# Calculated distance to the site's neighbours, gap between filled and empty levels and change in volume per atom of point defects in crystals that contain zinc

Given below: distance to the site's neighbours, gap between filled and empty levels and change in volume per atom of 14 point defects in crystals that contain zinc. All values were calculated with HSE06, using the unnamed plane-wave code.

```json
[
  {"crystal": "ZnSnO3", "crystal structure": "R-3", "defect": "12.5% Ta", "mean distance to neighbours (Å)": 2.002, "gap between filled and empty levels (eV)": 0.000, "change in volume (%)": 1.1},
  {"crystal": "ZnCu2GeS4", "crystal structure": "Pmn2_1", "defect": "12.5% Ga", "mean distance to neighbours (Å)": 2.314, "gap between filled and empty levels (eV)": 0.000, "change in volume (%)": 0.5},
  {"crystal": "ZnTe", "crystal structure": "zinc blende", "defect": "Mn-doped, cell of 32 atoms", "mean distance to neighbours (Å)": 2.740, "gap between filled and empty levels (eV)": 2.103, "change in volume (%)": 0.7},
  {"crystal": "ZnCu2GeTe4", "crystal structure": "I-4", "defect": "Cd-doped, cell of 32 atoms", "mean distance to neighbours (Å)": 2.790, "gap between filled and empty levels (eV)": 0.693, "change in volume (%)": 1.4},
  {"crystal": "TiZnO3", "crystal structure": "R-3", "defect": "25% Cd", "mean distance to neighbours (Å)": 2.285, "gap between filled and empty levels (eV)": 4.810, "change in volume (%)": 3.5},
  {"crystal": "Mg2Zn2HgSe5", "crystal structure": "I-4m2", "defect": "P-doped, cell of 50 atoms", "mean distance to neighbours (Å)": 2.513, "gap between filled and empty levels (eV)": 0.000, "change in volume (%)": 0.0},
  {"crystal": "InGaZnO4", "crystal structure": "R3m", "defect": "Au-doped, cell of 28 atoms", "mean distance to neighbours (Å)": 2.206, "gap between filled and empty levels (eV)": 1.533, "change in volume (%)": 2.3},
  {"crystal": "ZnO", "crystal structure": "wurtzite", "defect": "Sb-doped, cell of 36 atoms", "mean distance to neighbours (Å)": 2.173, "gap between filled and empty levels (eV)": 0.000, "change in volume (%)": 3.4},
  {"crystal": "ZnAg2SnS4", "crystal structure": "I-42m", "defect": "Br-doped, cell of 32 atoms", "mean distance to neighbours (Å)": 2.805, "gap between filled and empty levels (eV)": 0.000, "change in volume (%)": 2.0},
  {"crystal": "Cu2ZnSnS4", "crystal structure": "I-4", "defect": "12.5% Si", "mean distance to neighbours (Å)": 2.161, "gap between filled and empty levels (eV)": 1.544, "change in volume (%)": -1.1},
  {"crystal": "ZnS", "crystal structure": "wurtzite", "defect": "Be-doped, cell of 36 atoms", "mean distance to neighbours (Å)": 2.158, "gap between filled and empty levels (eV)": 3.473, "change in volume (%)": -1.8},
  {"crystal": "ZnGeO3", "crystal structure": "R3c", "defect": "Cd-doped, cell of 40 atoms", "mean distance to neighbours (Å)": 2.107, "gap between filled and empty levels (eV)": 3.563, "change in volume (%)": 1.3},
  {"crystal": "Cu2ZnSnSe4", "crystal structure": "I-42m", "defect": "12.5% Ge", "mean distance to neighbours (Å)": 2.514, "gap between filled and empty levels (eV)": 0.000, "change in volume (%)": 0.3},
  {"crystal": "Zn3N2", "crystal structure": "Ia-3", "defect": "O-doped, cell of 40 atoms", "mean distance to neighbours (Å)": 2.214, "gap between filled and empty levels (eV)": 0.000, "change in volume (%)": 1.1}
]
```

No clear link between distance to the site's neighbours and change in volume per atom is visible here. Range of the change in volume per atom: from -1.8 % for Be-doped ZnS to 3.5 % for TiZnO3 with 25% Cd.